### Data set of crystals of space group Amm2 with band gaps

With HSE06 in PySCF 2.15.1, the band gaps were calculated for 13 crystals of space group Amm2. The table collects the results. All structures were first relaxed with PBEsol, and these relaxed structures were used here. Of the listed quantities, only the mean atomic mass is not a calculated result, since the formula fixes it.

| crystal | band gap (eV) | mean atomic mass (u) |
|---|---|---|
| SrTiO3 | 3.28 | 36.7 |
| Cd3PbTe4 | 0.61 | 131.9 |
| Cd3PbSe4 | 0.68 | 107.5 |
| Ga4AsP3 | 2.06 | 55.8 |
| Cd3PbS4 | 1.22 | 84.1 |
| BaTiO3 | 3.51 | 46.6 |
| In4AsP3 | 0.96 | 78.4 |
| Si7Ge | 1.13 | 33.7 |
| SnPbO3 | 2.19 | 74.8 |
| Ga4As3P | 1.48 | 66.8 |
| In4As3P | 0.43 | 89.4 |
| Al4AsP3 | 2.09 | 34.5 |
| Al4SbAs2P | 1.43 | 51.3 |

As a tendency, mean atomic mass drops as band gap grows. Entries with a larger band gap generally show a lower mean atomic mass. One exception is SnPbO3: its band gap is larger than that of Si7Ge (2.19 eV against 1.13 eV), yet its mean atomic mass is higher, at 74.8 u against 33.7 u. Along Al4AsP3 2.09 eV, Ga4AsP3 2.06 eV, In4AsP3 0.96 eV, where one element moves down its group of the periodic table, the band gap goes down at every step.